## Poisson's ratio, transverse speed of sound and maximum zone-centre phonon frequency without LO shift of crystals that contain nitrogen

The table below lists the Poisson's ratio, transverse speed of sound and maximum zone-centre phonon frequency without LO shift of 10 crystals that contain nitrogen, all calculated with PET-OMat-S in UPET.

```
crystal   structure  Poisson's ratio  transverse speed of sound (km/s)  max. phonon at Γ, no LO shift (cm⁻¹)
Ta5WC2N4         Cm           0.2583                              3.54                                749.80
GeSn5N8        R-3m           0.2438                              3.75                                709.67
AlWN2         P-3m1           0.2356                              4.33                                699.33
Sc5GaN6       P-6m2           0.3051                              4.22                                655.79
Hf4CN2       I4/mmm           0.2563                              3.04                                641.55
Bi3N5          Imm2           0.3656                              1.72                                557.35
Ga5As4N        Imm2           0.2438                              2.82                                533.85
ScV2BrN2      P-6m2           0.1911                              4.14                                500.10
SrCoNO2      P4/mmm           0.3187                              2.88                                464.18
In2SeN         R-3m           0.3101                              2.29                                194.54
```

The transverse speed of sound ranges from 1.72 km/s for Bi3N5 up to 4.33 km/s for AlWN2. There is a general tendency for the transverse speed of sound to be lower in crystals whose Poisson's ratio is higher, even if not every pair follows it.

Sc5GaN6 and Ga5As4N go against this tendency. Sc5GaN6 has the higher Poisson's ratio (0.3051 against 0.2438), yet its transverse speed of sound is higher: 4.22 km/s against 2.82 km/s. Although the Poisson's ratio of Sc5GaN6 (0.3051) is close to that of In2SeN (0.3101), the two crystals differ clearly in transverse speed of sound, with 4.22 km/s and 2.29 km/s.